**The volume per atom and bulk modulus of crystals that contain zirconium from calculation**

The calculations used SevenNet-0 as implemented in SevenNet. They were carried out for 16 crystals that contain zirconium. The table gives the resulting volume per atom and bulk modulus.

| crystal | structure | volume per atom (Å³) | bulk modulus (GPa) |
|---|---|---|---|
| Zr3HfO8 | P1 | 12.065 | 163 |
| Zr3NbO8 | R-3m | 11.199 | 218 |
| ZrW2MoN4 | P2/m | 10.603 | 355 |
| ZrTaSi4 | Pmma | 15.944 | 155 |
| Ba4Zr2SnPbO12 | I4/mmm | 15.458 | 132 |
| Zr6ZnPt | Pm-3 | 20.515 | 101 |
| ZrMo3N4 | P-3m1 | 10.645 | 337 |
| KLaZr2O6 | P4/mmm | 14.593 | 159 |
| Zr3HfMn8 | P3m1 | 14.373 | 165 |
| Zr4AlPb | P-6m2 | 22.166 | 92 |
| Zr2TiNbSi4 | Pm | 16.532 | 150 |
| ZrTi2NbN4 | P4/mmm | 10.765 | 288 |
| ZrTiCrN3 | I4mm | 10.439 | 263 |
| K2ZrZnSe4 | F-43m | 43.699 | 69 |
| ZrNiSn | P-62m | 18.045 | 124 |
| Zr3WSi2Ge2 | Pm | 17.429 | 155 |

The volume per atom ranges from 10.439 Å³ for ZrTiCrN3 to 43.699 Å³ for K2ZrZnSe4. Where the bulk modulus is higher, the volume per atom is mostly smaller.

Compare Zr3WSi2Ge2 with Ba4Zr2SnPbO12. Zr3WSi2Ge2 has the higher bulk modulus of the two, 155 GPa against 132 GPa. Its volume per atom is still larger, 17.429 Å³ against 15.458 Å³. This pair is an exception. The mean volume per atom is 10.613 Å³ for the 4 crystals that contain nitrogen. For the rest it is 18.502 Å³.